Calculated band gaps of crystals of three elements

Using HLE17 as implemented in VASP, we computed the band gaps of 9 crystals of three elements. The table below summarizes these values. All structures had previously been relaxed with r2SCAN, a different method from the one used for the properties. The column for mean atomic mass is derived from each formula and does not depend on the calculations.

```
crystal  structure  mean atomic mass (u)  band gap (eV)
MgZn2Cu     P4/mmm                 54.65           0.00
Ga2PN       Pmc2_1                 46.11           0.66
Ga3As2N     Cmc2_1                 62.17           0.80
ZnSnP2       P-4m2                 61.51           0.91
GeSnS4         I-4                 53.26           2.56
Ca6GeO8      Fm-3m                 29.41           3.87
BaSrO4        Cmmm                 48.16           3.89
ScSbO3         R3m                 42.94           4.16
MgCN2     P6_3/mmc                 16.08           4.25
```

The band gap and the mean atomic mass largely run against each other, so a larger band gap mostly comes with a lower mean atomic mass. An exception is Ga3As2N: its band gap is larger than that of MgZn2Cu (0.80 eV against 0.00 eV), yet its mean atomic mass is higher (62.17 u against 54.65 u). The values of the band gap span from 0.00 eV, found for MgZn2Cu, to 4.25 eV, found for MgCN2.